Calculated lattice parameter a, minimum optical phonon frequency, maximum zone-centre phonon frequency without LO shift and density of crystals of space group P3m1 that contain bromine

This table lists 6 crystals of space group P3m1 that contain bromine together with their lattice parameter a, minimum optical phonon frequency, maximum zone-centre phonon frequency without LO shift and density, each computed with SevenNet-l3i5+D3(BJ) as implemented in SevenNet.

| crystal | a (Å) | min. optical phonon at Γ (cm⁻¹) | max. phonon at Γ, no LO shift (cm⁻¹) | density (g/cm³) |
|---|---|---|---|---|
| Zn2PBr | 3.964 | 57.00 | 348 | 4.3 |
| Ca2I3Br | 4.394 | 17.05 | 201 | 4.0 |
| NaInBr4 | 4.110 | 40.10 | 184 | 4.5 |
| Sn2I3Br | 4.439 | 13.55 | 145 | 5.0 |
| Sr2I3Br | 4.694 | 18.36 | 135 | 4.2 |
| Pb2I3Br | 4.529 | 13.45 | 121 | 6.0 |

Across the table, the lattice parameter a spans from 3.964 Å in Zn2PBr up to 4.694 Å in Sr2I3Br. In broad terms, the maximum zone-centre phonon frequency without LO shift tends to be lower where the lattice parameter a is larger. Ca2I3Br and NaInBr4 run counter to this tendency. The lattice parameter a of Ca2I3Br (4.394 Å) exceeds that of NaInBr4 (4.110 Å), whereas the maximum zone-centre phonon frequency without LO shift of Ca2I3Br (201 cm⁻¹) is higher than that of NaInBr4 (184 cm⁻¹).